Volume per atom and density of crystals of four elements

Calculations with PET-OMAD-S in UPET were carried out for 9 crystals of four elements. The table lists the resulting volume per atom and density. The mean atomic mass listed was obtained from the formula of each crystal.

```
crystal	structure	volume per atom (Å³)	mean atomic mass (u)	density (g/cm³)
ZrAlCN	P4/mmm	11.07	36	5.41
Sc3GaB2N6	Cm	11.17	26	3.84
YSc6AlN8	C2/m	11.24	31	4.59
WMo2TeO12	Cm	14.21	43	5.08
Zr2TiTaSi4	Pmmm	16.15	65	6.73
AlGa3As2N2	Cmm2	16.24	52	5.29
Mg2ScCuS4	Amm2	21.46	36	2.76
Mg2CdWSe6	Imm2	29.42	82	4.62
In2Ag2Te3S	C2	30.51	108	5.85
```

In2Ag2Te3S came out with the largest volume per atom, 30.51 Å³. At the other end, ZrAlCN gave 11.07 Å³. Crystals with a larger volume per atom generally had a higher mean atomic mass as well. The trend did not hold for Mg2ScCuS4 compared with Zr2TiTaSi4. Although Mg2ScCuS4 had the larger volume per atom (21.46 Å³ versus 16.15 Å³), its mean atomic mass (36 u) was lower than that of Zr2TiTaSi4 (65 u).